This entry collects minimum direct gaps of 8 crystals of space group I-4m2. We calculated everything with B3LYP, using VASP. Before these calculations, all structures had been relaxed with PBE. Mean atomic mass is worked out from the formula, not computed in the runs.

| crystal | mean atomic mass (u) | minimum direct gap (eV) |
|---|---|---|
| In5As2P3 | 82 | 0.70 |
| Zn3Te2S | 81 | 2.19 |
| Mg3Te2S | 60 | 3.33 |
| Ga5As2P3 | 59 | 1.93 |
| Zn4CdS5 | 53 | 3.12 |
| MgZn4S5 | 45 | 3.67 |
| Al5As2P3 | 38 | 2.96 |
| Zr2TiSiO8 | 32 | 5.45 |

Of all crystals in the table, Zr2TiSiO8 has the largest minimum direct gap (5.45 eV) and In5As2P3 the smallest minimum direct gap (0.70 eV). Roughly speaking, minimum direct gap runs against mean atomic mass: a higher mean atomic mass mostly goes with a smaller minimum direct gap. Mg3Te2S and Al5As2P3 don't fit this. The mean atomic mass of Mg3Te2S is higher (60 u vs. 38 u), but its minimum direct gap of 3.33 eV is larger than the 2.96 eV of Al5As2P3. Swapping one element for the next one down its group lowers the minimum direct gap each time: Al5As2P3 2.96 eV, Ga5As2P3 1.93 eV, In5As2P3 0.70 eV.